Listed below are the Young's modulus, elastic constant C13 and elastic constant C12 of 14 crystals that contain lead. All values were calculated with PBEsol using Quantum ESPRESSO 7.5.

| crystal | Young's modulus (GPa) | C13 (GPa) | C12 (GPa) |
|---|---|---|---|
| CsPbBrCl2 (P4/mmm) | 25.33 | 7.01 | 8 |
| Al2PbTe4 (I422) | 41.60 | 19.56 | 28 |
| Pb2HN (R-3m) | 72.53 | 39.83 | 35 |
| MgPbSe2 (R-3m) | 78.55 | 43.99 | 37 |
| Pb6SeS5 (P-3m1) | 82.73 | 46.25 | 31 |
| SnPb2S3 (P-3m1) | 84.58 | 46.80 | 31 |
| MgPb3S4 (R-3m) | 82.15 | 48.69 | 41 |
| ZnPbP2 (P-4m2) | 83.87 | 50.01 | 33 |
| CdPb2S3 (P-3m1) | 70.98 | 53.55 | 52 |
| PbO (P4_2/mmc) | 35.12 | 56.98 | 17 |
| Nb2PbO6 (P-31m) | 112.23 | 57.78 | 126 |
| PbSb2O6 (P-31m) | 118.03 | 58.85 | 111 |
| LiGaPb2O6 (P-31m) | 161.33 | 72.22 | 127 |
| Si4PbC5 (I-4) | 362.22 | 123.84 | 92 |

Crystals with a higher Young's modulus tend to have a higher elastic constant C12 as well. An exception is SnPb2S3: its Young's modulus is higher than that of CdPb2S3 (84.58 GPa against 70.98 GPa), yet its elastic constant C12 is lower (31 GPa against 52 GPa). The elastic constant C12 ranges from 8 GPa for CsPbBrCl2 to 127 GPa for LiGaPb2O6.